Listed here are 6 point defects in crystals that contain vanadium together with their density of states near the Fermi level and maximum atomic spin moment, each obtained from a PBEsol calculation in VASP. All structures used here had first been relaxed with PBE.

\begin{tabular}{lrrrr}
\hline
crystal & crystal structure & defect & DOS within 0.4 eV of the Fermi level (states/eV per atom) & max. spin moment of an atom (μB) \\
\hline
HfVO4 & Cmmm & Hf-on-V antisite, cell of 24 atoms & 0.355 & 1.243 \\
VO2 & rutile & 12.5\% Cr & 0.517 & 2.502 \\
VTl2CS & P-6m2 & 25\% Pb & 0.529 & 1.025 \\
Ca3VAs2C & P-6m2 & As vacancy, cell of 27 atoms & 0.621 & 1.971 \\
VSe2 & – & 7.14\% As, sheet & 0.626 & 0.672 \\
ZrVCN & P3m1 & 11.1\% P & 0.650 & 0.000 \\
\hline
\end{tabular}

Crystals with a larger maximum atomic spin moment mostly have a lower density of states near the Fermi level. For VO2 with 12.5% Cr (maximum atomic spin moment 2.502 μB, density of states near the Fermi level 0.517 states/eV per atom) and the Hf-on-V antisite in HfVO4 (maximum atomic spin moment 1.243 μB, density of states near the Fermi level 0.355 states/eV per atom), the tendency fails: the larger maximum atomic spin moment belongs to VO2 with 12.5% Cr, yet its density of states near the Fermi level is higher. Among the 3 crystals that contain carbon, the density of states near the Fermi level averages 0.600 states/eV per atom, while the others average 0.499 states/eV per atom. At 0.650 states/eV per atom, the density of states near the Fermi level of ZrVCN with 11.1% P is the highest listed here. The lowest value, 0.355 states/eV per atom, is that of the Hf-on-V antisite in HfVO4.